# Table of surface energy and mean nearest-neighbour distance for films that contain tungsten

Data: surface energy and mean nearest-neighbour distance of 12 films that contain tungsten, each value calculated in LAMMPS with EAM.

```
crystal       crystal structure    film  surface energy (J/m²)  mean nearest-neighbour distance (Å)
TiW(010)                   Cmmm   9.1 Å                  1.925                                2.753
Ta2WMo3(010)               Amm2   9.2 Å                  2.203                                2.733
TiW2(100)                  C2/m  15.7 Å                  2.238                                2.705
TaW(010)                   P2/m  15.9 Å                  2.260                                2.749
WMo2(11-20)               P-3m1   4.5 Å                  2.300                                2.686
Ta8W(100)                I4/mmm  14.7 Å                  2.376                                2.810
W3Mo2(110)                 C2/m  12.6 Å                  2.616                                2.701
TiW6(110)                  C2/m   4.3 Å                  2.678                                2.674
W2Mo(010)                  Cmmm   4.8 Å                  2.683                                2.727
WMo5(100)                  P2/m   8.1 Å                  2.825                                2.664
W6Mo(11-20)                 R-3  11.9 Å                  2.999                                2.699
TaW3(0001)                 R-3m   5.6 Å                  3.106                                2.669
```

The surface energy tends to fall as the mean nearest-neighbour distance rises. Compare W2Mo(010) with WMo2(11-20): the mean nearest-neighbour distance is 2.727 Å and 2.686 Å, so W2Mo(010) has the larger mean nearest-neighbour distance. The surface energy of W2Mo(010) (2.683 J/m²) is nevertheless higher than that of WMo2(11-20) (2.300 J/m²). The 3 crystals that contain titanium have a mean surface energy of 2.280 J/m². The others have a mean of 2.596 J/m². The highest surface energy belongs to TaW3(0001) (3.106 J/m²), the lowest surface energy to TiW(010) (1.925 J/m²).